## Computed density and volume per atom for crystals of space group R-3

The density and volume per atom reported here for 19 crystals of space group R-3 are calculated values. I obtained them with PET-OMat-S, as implemented in UPET, and list them in the table.

| crystal | density (g/cm³) | volume per atom (Å³) |
|---|---|---|
| GaInO3 | 6.64 | 11.625 |
| La2MnAlO6 | 6.43 | 11.767 |
| AgSbO3 | 6.40 | 14.408 |
| SbTe3H | 6.38 | 26.297 |
| AsTe3H | 6.38 | 23.861 |
| LuMo6S8 | 6.23 | 17.905 |
| PTe3H | 6.15 | 22.416 |
| NaBiO3 | 6.12 | 15.205 |
| NiMo6S8 | 5.54 | 17.795 |
| TiGaO3 | 5.23 | 10.514 |
| FeCo3S8 | 4.93 | 13.729 |
| Ba2ScTaS6 | 4.73 | 24.330 |
| ZnCdC2O6 | 4.54 | 10.886 |
| KNbO3 | 3.74 | 15.988 |
| LiNiPO4 | 3.36 | 11.333 |
| KSbP2O8 | 3.26 | 14.897 |
| LiNbS3 | 3.25 | 20.035 |
| LiNbF6 | 2.82 | 15.721 |
| Na3YCl6 | 2.23 | 27.563 |

The calculated density is lowest for Na3YCl6, with 2.23 g/cm³, and highest for GaInO3, with 6.64 g/cm³. Across this set, the volume per atom does not follow the density in any clear way. Dividing the mean atomic mass in u by the volume per atom in Å³ gives the density in u/Å³, and a factor of 1.6605 converts this to g/cm³. With densities of 6.43 g/cm³ and 6.38 g/cm³, La2MnAlO6 and SbTe3H are almost alike in this respect. Their volumes per atom, however, are distinctly different: 11.767 Å³ and 26.297 Å³.